We report minimum optical phonon frequency, formation energy, mean nearest-neighbour distance and maximum zone-centre phonon frequency without LO shift of 12 crystals of four elements, all computed with MACE-MPA-0 using MACE 0.3.16.

\begin{tabular}{lrrrr}
\hline
crystal & min. optical phonon at Γ (cm⁻¹) & formation energy (eV/atom) & mean nearest-neighbour distance (Å) & max. phonon at Γ, no LO shift (cm⁻¹) \\
\hline
Al3In3Sb4N2 (P3m1) & -54.9 & 0.09 & 2.41 & 632.38 \\
InCu3Ag2Sn2 (Pm) & 34.8 & 0.07 & 2.70 & 173.88 \\
MnFe2Ni7Pd2 (Pmm2) & 95.1 & -0.08 & 2.54 & 251.11 \\
Al7Co2Ni2Cu4 (P3m1) & 65.4 & -0.15 & 2.43 & 346.74 \\
Zr3Ti4MoSi8 (Pmm2) & -67.6 & -0.50 & 2.60 & 368.07 \\
LaMgBiSb (P4/nmm) & 50.2 & -0.72 & 3.15 & 216.65 \\
BaAlGaTe4 (I222) & 32.1 & -0.87 & 2.80 & 296.74 \\
ZrNb2CN2 (P-3m1) & 85.2 & -1.09 & 2.25 & 492.67 \\
Y3Sc2AlN6 (P3m1) & 78.5 & -1.61 & 2.30 & 614.94 \\
ScInBi2O6 (R-3) & 82.8 & -2.00 & 2.20 & 596.92 \\
YGa2InO6 (P-3m1) & 90.4 & -2.36 & 2.01 & 670.79 \\
HfTiGeO6 (Imm2) & -235.2 & -2.59 & 2.05 & 648.55 \\
\hline
\end{tabular}

Mean nearest-neighbour distance and formation energy tend to increase together across the table. An exception is LaMgBiSb: its mean nearest-neighbour distance is larger than that of Al3In3Sb4N2 (3.15 Å against 2.41 Å), yet its formation energy is lower (-0.72 eV/atom against 0.09 eV/atom). Likewise, the larger mean nearest-neighbour distance of BaAlGaTe4 relative to MnFe2Ni7Pd2 (2.80 Å vs. 2.54 Å) coincides with a lower formation energy (-0.87 eV/atom vs. -0.08 eV/atom). Where the phonon table shows a negative frequency, the mode is imaginary and the structure is unstable in this form. Whether every one of these crystals can be made is not shown by these calculations. Some exist only on paper.